# Volumes per atom calculated for crystals of two elements

Listed below are the volumes per atom of 13 crystals of two elements. The values were calculated with VASP 6.6.1 at the optB88-vdW level. Mean atomic masses were obtained from the formulae rather than from the calculations.

\begin{tabular}{lrrr}
\hline
crystal & structure & mean atomic mass (u) & volume per atom (Å³) \\
\hline
CsMg3 & Pmm2 & 51 & 37.3 \\
GaSb & zinc blende & 96 & 29.8 \\
Mg3Sb2 & P-3m1 & 63 & 26.4 \\
YHg & CsCl type & 145 & 25.4 \\
In2Au & antifluorite & 142 & 25.1 \\
MnSn2 & I4/mcm & 97 & 19.8 \\
LiHg & CsCl type & 104 & 18.6 \\
Ag2O & Pn-3m & 77 & 18.2 \\
InPd & CsCl type & 111 & 18.0 \\
BaO2 & I4/mmm & 56 & 17.0 \\
HfSi2 & Cmcm & 78 & 16.6 \\
SiO2 & P6\_422 & 20 & 13.9 \\
WC & WC type & 98 & 10.6 \\
\hline
\end{tabular}

With 37.3 Å³, the volume per atom of CsMg3 is the largest in the set. The smallest volume per atom, 10.6 Å³, is calculated for WC. No clear relation between volume per atom and mean atomic mass is apparent in this set.